Below are calculated values for 11 crystals that contain iron. The table gives the volume per atom, net spin moment per atom, Fermi velocity and density of states near the Fermi level, computed with TPSS in VASP.

| crystal | volume per atom (Å³) | net moment per atom (μB) | mean Fermi velocity (×10⁵ m/s) | DOS within 0.2 eV of the Fermi level (states/eV per atom) |
|---|---|---|---|---|
| VBeFe2 (Heusler) | 10.14 | 0.22 | 2.401 | 0.8 |
| Fe3Si (Fm-3m) | 10.70 | 1.23 | 2.501 | 0.7 |
| AlFe3 (Fm-3m) | 11.53 | 1.49 | 2.598 | 0.9 |
| GaFe3 (Fm-3m) | 11.56 | 1.53 | 2.636 | 0.9 |
| HfVFe2 (Heusler) | 13.38 | 0.26 | 2.805 | 0.9 |
| FePd3 (Cu3Au type) | 14.32 | 1.09 | 2.982 | 0.8 |
| FeNi3 (Cu3Au type) | 10.75 | 1.20 | 3.060 | 0.7 |
| FeO (rock salt) | 9.81 | 2.00 | 3.088 | 0.7 |
| MnFeCoPt (P4mm) | 12.91 | 2.21 | 3.274 | 0.6 |
| FeCo3 (Cu3Au type) | 10.82 | 1.88 | 3.539 | 0.9 |
| FeNi (P4/mmm) | 10.96 | 1.63 | 4.755 | 0.6 |

Crystals with a larger net spin moment per atom mostly have a higher Fermi velocity as well. Fe3Si and HfVFe2 break the tendency. With 1.23 μB, Fe3Si has a larger net spin moment per atom than HfVFe2, which has 0.26 μB. Yet the Fermi velocity of Fe3Si, 2.501 ×10⁵ m/s, is lower than that of HfVFe2, 2.805 ×10⁵ m/s. Likewise, AlFe3 and FePd3 run against the tendency. For AlFe3, the net spin moment per atom is 1.49 μB and the Fermi velocity is 2.598 ×10⁵ m/s. For FePd3, the values are 1.09 μB and 2.982 ×10⁵ m/s. So AlFe3 has the larger net spin moment per atom but the lower Fermi velocity.